**Point defects in crystals that contain silicon and their computed distance to the site's neighbours and change in volume per atom**

The table below lists 9 point defects in crystals that contain silicon together with their distance to the site's neighbours and change in volume per atom, all of which were calculated with SevenNet-l3i5 in SevenNet.

```
crystal,crystal structure,defect,mean distance to neighbours (Å),change in volume (%)
Si3Ge3N8,Pm,12.5% C,1.855,2.34
TiSiO4,F-43m,"Nb-doped, cell of 24 atoms",1.873,2.33
SiGe4SnN8,I-4,"In-doped, cell of 28 atoms",2.126,3.46
Si5Sn,P3m1,"Co-doped, cell of 24 atoms",2.169,-1.72
SiSnC2,P6_3mc,12.5% Bi,2.256,1.39
Si3Ge,Cmcm,8.33% P,2.442,0.05
Si3Ge7Sn2,P3m1,16.7% In,2.642,0.10
ZrSi,Pnma,25% W,2.658,-6.59
HfPtSi2,Pmc2_1,"12.5% Au, −1.2% biaxial strain in the (010) plane",2.696,0.59
```

In-doped SiGe4SnN8 stands out with a change in volume per atom of 3.46 %, the largest in the table, while the change in volume per atom of ZrSi with 25% W, at -6.59 %, is the smallest. As a tendency, the crystals whose change in volume per atom is larger show a smaller distance to the site's neighbours, even if a few do not fit. A counterexample is provided by HfPtSi2 with 12.5% Au, whose change in volume per atom of 0.59 % is larger than the -1.72 % of Co-doped Si5Sn, while its distance to the site's neighbours (2.696 Å) is nevertheless larger than the 2.169 Å of Co-doped Si5Sn.